Table 1 lists the minimum direct gap and formation energy of 10 crystals that contain thallium, calculated at the PBEsol level with ABINIT.

<table>
<tr><th>crystal</th><th>structure</th><th>minimum direct gap (eV)</th><th>formation energy (eV/atom)</th></tr>
<tr><td>AlTlF4</td><td>C2/c</td><td>4.4</td><td>−2.97</td></tr>
<tr><td>Tl3SbO3</td><td>R3m</td><td>1.6</td><td>−0.78</td></tr>
<tr><td>AlTlF4</td><td>P4/mmm</td><td>4.3</td><td>−2.96</td></tr>
<tr><td>NbTlPb2O6</td><td>Amm2</td><td>1.7</td><td>−1.56</td></tr>
<tr><td>Ga3InTl2P6</td><td>P-4m2</td><td>0.3</td><td>−0.14</td></tr>
<tr><td>AlGaTlP3</td><td>Imm2</td><td>0.8</td><td>−0.23</td></tr>
<tr><td>NaTlGeF6</td><td>F-43m</td><td>5.2</td><td>−2.45</td></tr>
<tr><td>Tl3SbS3</td><td>R3m</td><td>1.1</td><td>−0.32</td></tr>
<tr><td>AlTlF4</td><td>I4/mcm</td><td>4.1</td><td>−2.97</td></tr>
<tr><td>TlSnF3</td><td>cubic perovskite</td><td>1.5</td><td>−1.94</td></tr>
</table>

At 5.2 eV, the minimum direct gap of NaTlGeF6 is the largest in the table. That of Ga3InTl2P6, 0.3 eV, is the smallest. Across the table, formation energy and minimum direct gap broadly move in opposite directions. For NaTlGeF6 and AlTlF4 (I4/mcm), the trend does not hold: the formation energy is −2.45 eV/atom for NaTlGeF6 and −2.97 eV/atom for AlTlF4 (I4/mcm), whereas the minimum direct gap is 5.2 eV and 4.1 eV, respectively, so the minimum direct gap of NaTlGeF6 is larger.